### Crystals that contain lead: band gap, minimum optical phonon frequency and mean nearest-neighbour distance

Below are 8 crystals that contain lead. Their band gap, minimum optical phonon frequency and mean nearest-neighbour distance come from calculations with LDA in Quantum ESPRESSO 7.5.

| crystal | structure | band gap (eV) | min. optical phonon at Γ (cm⁻¹) | mean nearest-neighbour distance (Å) |
|---|---|---|---|---|
| PbF2 | fluorite | 4.253 | 126.39 | 2.52 |
| CaPb3 | Cu3Au type | 0.000 | 46.29 | 3.39 |
| AuPb2 | I4/mcm | 0.000 | 38.67 | 2.98 |
| Ge2SnPb | P-4m2 | 0.000 | 37.41 | 2.65 |
| BaPb3 | Cu3Au type | 0.000 | -35.82 | 3.51 |
| SnPbO3 | P4mm | 1.423 | -64.24 | 2.12 |
| BaTi2PbO6 | Fm-3m | 1.820 | -131.55 | 2.12 |
| ZrPbSeO2 | P4/mmm | 0.835 | -204.97 | 2.35 |

Crystals with a larger mean nearest-neighbour distance mostly have a smaller band gap. This is a trend, not a strict rule. Compare PbF2 with SnPbO3. The mean nearest-neighbour distance is larger for PbF2 (2.52 Å) than for SnPbO3 (2.12 Å). But the band gap of PbF2 (4.253 eV) is larger than that of SnPbO3 (1.423 eV). In the table, a negative phonon frequency stands for an imaginary frequency. An imaginary frequency means that the structure is not stable in this form.